Band gaps of crystals of space group P2_1/c

For 9 crystals of space group P2_1/c, the table reports the band gaps, computed at the PBEsol level in GPAW. The column of mean atomic mass is computed from composition, not from the calculations.

| crystal | band gap (eV) | mean atomic mass (u) |
|---|---|---|
| KAuO2 | 0.88 | 67.0 |
| FeSbS | 0.58 | 69.9 |
| GeSnSe4 | 0.00 | 84.5 |
| RbInBr4 | 1.78 | 86.7 |
| HfVSe4 | 0.00 | 90.9 |
| MgNiTe4 | 0.00 | 98.9 |
| AuO | 0.16 | 106.5 |
| SiPb2Se4 | 1.43 | 108.3 |
| OsSbS | 1.15 | 114.7 |

The values of the mean atomic mass and of the band gap appear unrelated across these crystals. A similar mean atomic mass does not imply a similar band gap: AuO (106.5 u, 0.16 eV) and SiPb2Se4 (108.3 u, 1.43 eV) are an example.

Band gaps calculated with PBEsol are usually smaller than measured ones.